# Computed values for films with (11-20) faces that contain platinum: mean nearest-neighbour distance and density of states near the Fermi level

The following table contains the mean nearest-neighbour distance and density of states near the Fermi level of 11 films with (11-20) faces that contain platinum. None of the values are measured. They were obtained from calculations with PBE in VASP.

| crystal | crystal structure | film | mean nearest-neighbour distance (Å) | DOS within 0.2 eV of the Fermi level (states/eV per atom) |
|---|---|---|---|---|
| CoPt(11-20) | R-3m | 4.1 Å | 2.5038 | 1.5 |
| FeNiPt(11-20) | P3m1 | 4.0 Å | 2.4433 | 1.1 |
| CoPtSeO(11-20) | R3m | 4.7 Å | 2.0196 | 1.0 |
| LiPt(11-20) | WC type | 4.1 Å | 2.6538 | 0.9 |
| CoNiPt2Si2(11-20) | R3m | 3.9 Å | 2.2684 | 0.8 |
| CuPt(11-20) | R-3m | 6.8 Å | 2.5948 | 0.7 |
| Al3NiPt(11-20) | P3m1 | 4.2 Å | 2.4872 | 0.7 |
| PtAs2(11-20) | CdI2 type | 5.4 Å | 2.4497 | 0.5 |
| ZnPtAs2(11-20) | R3m | 6.1 Å | 2.4361 | 0.5 |
| Al3PtIr(11-20) | P3m1 | 6.3 Å | 2.5045 | 0.4 |
| PtTeSe(11-20) | P3m1 | 5.9 Å | 2.5381 | 0.4 |

In this set, LiPt(11-20) stands at the top in mean nearest-neighbour distance, with 2.6538 Å, and CoPtSeO(11-20) at the bottom, with 2.0196 Å. For the crystals listed, the mean nearest-neighbour distance and the density of states near the Fermi level appear to vary independently of each other. The crystals CoPt(11-20) and Al3PtIr(11-20) have nearly the same mean nearest-neighbour distance (2.5038 Å and 2.5045 Å), but clearly different values of density of states near the Fermi level (1.5 states/eV per atom and 0.4 states/eV per atom).